## Computed maximum gap near the Fermi level, maximum shift of a host atom and outward shift of the neighbours for a set of point defects in crystals that contain sulfur

This step of the workflow collects the maximum gap near the Fermi level, maximum shift of a host atom and outward shift of the neighbours of 12 point defects in crystals that contain sulfur, each calculated with PBE+D3(BJ) using GPAW.

<table>
<tr><th>crystal</th><th>crystal structure</th><th>defect</th><th>max. gap near the Fermi level (eV)</th><th>max. shift of a host atom (Å)</th><th>mean outward shift of neighbours (Å)</th></tr>
<tr><td>Ga2SeS</td><td>P3m1</td><td>Se vacancy (site 1 of 2), cell of 31 atoms</td><td>0.38</td><td>0.2</td><td>−0.234</td></tr>
<tr><td>Al2SeS</td><td>P-6m2</td><td>S vacancy, cell of 31 atoms</td><td>0.75</td><td>0.2</td><td>−0.178</td></tr>
<tr><td>Ga3InSe2S2</td><td>P3m1</td><td>Ga-on-In antisite, cell of 32 atoms</td><td>0.97</td><td>0.2</td><td>−0.135</td></tr>
<tr><td>W2Se3S</td><td>P-6m2</td><td>Se vacancy (site 1 of 3), cell of 35 atoms</td><td>0.61</td><td>0.1</td><td>−0.080</td></tr>
<tr><td>W2Mo2SeS7</td><td>Cm</td><td>S vacancy (site 1 of 7), cell of 23 atoms</td><td>0.48</td><td>0.1</td><td>−0.045</td></tr>
<tr><td>WMo3Te2Se3S3</td><td>Pm</td><td>S-on-Se antisite (site 3 of 3), cell of 24 atoms</td><td>0.51</td><td>0.0</td><td>−0.024</td></tr>
<tr><td>WMo2S6</td><td>Cm</td><td>Mo vacancy (site 1 of 2), cell of 26 atoms</td><td>0.63</td><td>0.1</td><td>−0.012</td></tr>
<tr><td>WMo3S8</td><td>Pmm2</td><td>W-on-Mo antisite (site 1 of 3), cell of 24 atoms</td><td>0.77</td><td>0.0</td><td>0.002</td></tr>
<tr><td>W2Mo2Se3S5</td><td>Pm</td><td>S-on-Mo antisite (next to 5 S and 1 Se), cell of 24 atoms</td><td>0.34</td><td>0.1</td><td>0.025</td></tr>
<tr><td>Pd3P2S8</td><td>P-3m1</td><td>S-on-Pd antisite, cell of 26 atoms</td><td>1.39</td><td>0.1</td><td>0.048</td></tr>
<tr><td>MoSeS</td><td>P-6m2</td><td>Se-on-Mo antisite (next to 6 S), +0.8% biaxial strain in the (0001) plane, cell of 24 atoms</td><td>0.33</td><td>0.1</td><td>0.091</td></tr>
<tr><td>HfSeS</td><td>P3m1</td><td>S vacancy, cell of 26 atoms</td><td>0.88</td><td>0.3</td><td>0.315</td></tr>
</table>

Looking at the maximum gap near the Fermi level column, the S-on-Pd antisite in Pd3P2S8 comes out on top with 1.39 eV and the Se-on-Mo antisite in MoSeS at the bottom with 0.33 eV. There is no clear connection here between the maximum shift of a host atom and the maximum gap near the Fermi level. Among the crystals, 9 contain selenium. Their mean maximum gap near the Fermi level is 0.58 eV, compared with 0.93 eV for the remaining ones.